Calculated maximum shift of a host atom, defect formation energy and outward shift of the neighbours for sulfur vacancies

Below are 15 sulfur vacancies with their maximum shift of a host atom, defect formation energy and outward shift of the neighbours, all computed at the LDA level using CP2K 2026.2.

```
crystal    crystal structure                                                               defect  max. shift of a host atom (Å)  defect formation energy (eV)  mean outward shift of neighbours (Å)
GeSb2Te3S                R3m                                          S vacancy, cell of 27 atoms                          0.230                         1.427                                 −0.05
CdCu3S4                 P3m1                            S vacancy (site 4 of 4), cell of 31 atoms                          0.610                         1.467                                  0.57
CdS                 wurtzite                                          S vacancy, cell of 35 atoms                          0.644                         1.469                                 −0.31
SnS2                  P6_3mc                            S vacancy (site 1 of 2), cell of 23 atoms                          0.606                         1.922                                  0.02
GaInS2                 P-6m2                           S vacancy (next to 3 In), cell of 31 atoms                          0.230                         2.110                                 −0.23
TiS2               CdI2 type  S vacancy, +3% biaxial strain in the (0001) plane, cell of 26 atoms                          0.330                         2.128                                  0.32
PbS                rock salt                                          S vacancy, cell of 53 atoms                          0.068                         2.325                                 −0.07
ZrMoS4                  Pmma                  S vacancy (next to 1 Mo and 2 Zr), cell of 23 atoms                          0.304                         2.531                                  0.11
FeS2                    Pnnm                                          S vacancy, cell of 23 atoms                          0.203                         2.588                                  0.00
Cd4Te2SeS               Pmm2                                          S vacancy, cell of 31 atoms                          0.773                         2.723                                 −0.24
ZrTiSe2S2              P-3m1                                          S vacancy, cell of 23 atoms                          0.253                         2.879                                  0.25
Ti2Se3S                 P3m1                                          S vacancy, cell of 23 atoms                          0.165                         3.389                                  0.16
TiSnTe2S2               P3m1                           S vacancy (next to 3 Ti), cell of 23 atoms                          0.351                         3.626                                  0.35
MoSeS                  P-6m2                                          S vacancy, cell of 23 atoms                          0.042                         3.670                                 −0.01
MgZn2S3                 P3m1                           S vacancy (next to 4 Zn), cell of 23 atoms                          0.634                         4.129                                 −0.21
```

Comparing defect formation energy with maximum shift of a host atom across the table reveals no clear pattern. The 3 crystals that contain cadmium have a mean defect formation energy of 1.886 eV, the others 2.727 eV. The highest defect formation energy in the table belongs to the S vacancy in MgZn2S3 (4.129 eV), the lowest to the S vacancy in GeSb2Te3S (1.427 eV). Compare the S vacancy in TiSnTe2S2 and the S vacancy in MoSeS. Their defect formation energies are close, 3.626 eV and 3.670 eV, yet their maximum shifts of a host atom are 0.351 Å and 0.042 Å.

For the defect energies, atoms are exchanged with the pure elements, and every defect is neutral.